The table below holds the maximum atomic spin moment and volume per atom for 9 crystals of space group R-3 that contain oxygen. All values are computed with PBE+U in VASP.

| crystal | max. spin moment of an atom (μB) | volume per atom (Å³) |
|---|---|---|
| MnCoO3 | 3.1 | 10.0 |
| MgMnC2O6 | 4.7 | 10.2 |
| CaMn4Fe3O12 | 4.3 | 10.5 |
| VMn6AgO12 | 4.0 | 10.6 |
| SrV7O12 | 2.0 | 11.0 |
| Na6Li2CrO6 | 2.2 | 11.8 |
| V3CoO7 | 2.7 | 11.9 |
| SrMn2Co2O8 | 2.6 | 12.2 |
| Sr2GdIrO6 | 6.8 | 14.4 |

The volume per atom is largest for Sr2GdIrO6, at 14.4 Å³, and smallest for MnCoO3, at 10.0 Å³. Knowing the volume per atom of a crystal in this table tells little about its maximum atomic spin moment. The mean volume per atom comes to 12.5 Å³ over the 3 crystals that contain strontium, and to 10.8 Å³ over all others.